### Results for crystals of space group I4/m that contain platinum: volume per atom, Debye temperature and Young's modulus

Using LAMMPS with EAM, we computed the volume per atom, Debye temperature and Young's modulus of 7 crystals of space group I4/m that contain platinum. The table gives the values.

| crystal | volume per atom (Å³) | elastic Debye temperature (K) | Young's modulus (GPa) |
|---|---|---|---|
| Ni2CuPt12 | 14.128 | 267 | 201 |
| CoNi2Pt12 | 14.133 | 270 | 205 |
| Co2NiPt12 | 14.148 | 273 | 210 |
| AlPt4 | 15.005 | 252 | 169 |
| Pt4W | 15.659 | 183 | 106 |
| TaPt4 | 15.681 | 155 | 77 |
| Ta8Ni3Pt | 15.996 | 241 | 141 |

The Young's modulus and the volume per atom mostly moved in opposite directions: where the Young's modulus was higher, the volume per atom was usually smaller. The trend did not hold for Co2NiPt12 and Ni2CuPt12: Co2NiPt12 had the higher Young's modulus (210 GPa, against 201 GPa for Ni2CuPt12), but its volume per atom, 14.148 Å³, was larger than that of Ni2CuPt12, 14.128 Å³. For the 4 crystals that contain nickel, the mean volume per atom came to 14.601 Å³, compared with 15.448 Å³ for the others.